This table reports the formation energy and effective electron mass of 15 crystals that contain thallium, calculated with PBEsol using VASP 6.6.1.

```
crystal             formation energy (eV/atom)  electron mass (mₑ)
CaGaTlN2 (Cm)                            −0.30                 0.1
TlCu7O4 (C2/m)                           −0.43                 0.2
MgZnTl2H6 (Fm-3m)                         0.15                 0.2
YTlTe2 (I4/mcm)                          −0.82                 0.2
LuTlTe2 (I4/mcm)                         −0.74                 0.3
TlAgGe2O6 (R-3)                          −1.12                 0.3
AlGaTl2Se4 (I-42m)                       −0.62                 0.3
Tl2Ag2SnS4 (Ibam)                        −0.28                 0.3
Ba2TlPCl2 (P-6m2)                        −1.38                 0.4
CsKTl2O2 (P-1)                           −0.99                 0.4
CsTlF2 (P4/mmm)                          −2.13                 0.4
NaTlI2 (P4/mmm)                          −1.00                 0.4
Mg2AlTlCl8 (Cmmm)                        −1.50                 0.6
ScTlSeS (R3m)                            −1.32                 1.1
NbTlO3 (Pbcm)                            −2.07                 1.2
```

- In most cases, a higher formation energy goes together with a smaller effective electron mass.
- One deviation concerns Tl2Ag2SnS4 and YTlTe2, where the formation energy is higher for Tl2Ag2SnS4 (−0.28 eV/atom, compared with −0.82 eV/atom for YTlTe2) but the effective electron mass of Tl2Ag2SnS4 (0.3 mₑ) is larger than that of YTlTe2 (0.2 mₑ).
- Across the table, the formation energy ranges from −2.13 eV/atom for CsTlF2 to 0.15 eV/atom for MgZnTl2H6.